Crystals that contain gold: density, formation energy and volume per atom

The table lists 8 crystals that contain gold with their density, formation energy and volume per atom. I calculated all values with PBEsol in the unnamed code.

| crystal | structure | density (g/cm³) | formation energy (eV/atom) | volume per atom (Å³) |
|---|---|---|---|---|
| ScAuC | P6_3mc | 9.762 | 0.08 | 14.399 |
| InAgAuSn | P3m1 | 10.113 | -0.14 | 22.100 |
| AgAu4 | R-3m | 17.573 | -0.02 | 16.928 |
| Cs2AuPBr6 | P4/mmm | 5.313 | -1.01 | 30.416 |
| Au3PS4 | I-42m | 7.616 | 0.02 | 20.444 |
| La2AuPt3Si3Sn | P1 | 10.668 | -0.91 | 19.658 |
| ZnAu2SnSe3S | Cm | 7.200 | -0.21 | 24.416 |
| TiAu4Pt4 | Cm | 18.850 | -0.30 | 15.818 |

Of all entries, TiAu4Pt4 shows the highest density, 18.850 g/cm³. At the other end is Cs2AuPBr6, with 5.313 g/cm³. Where the density is higher, the volume per atom is usually smaller.

AgAu4 and ScAuC do not fit the tendency. With 17.573 g/cm³ against 9.762 g/cm³, AgAu4 has the higher density, while its volume per atom of 16.928 Å³ is larger than the 14.399 Å³ of ScAuC. I find AgAu4 denser than ScAuC even though its atoms take up more room. Its atoms are heavier on average (179.15 u versus 84.65 u), and since density is mass per volume, that is what makes the difference.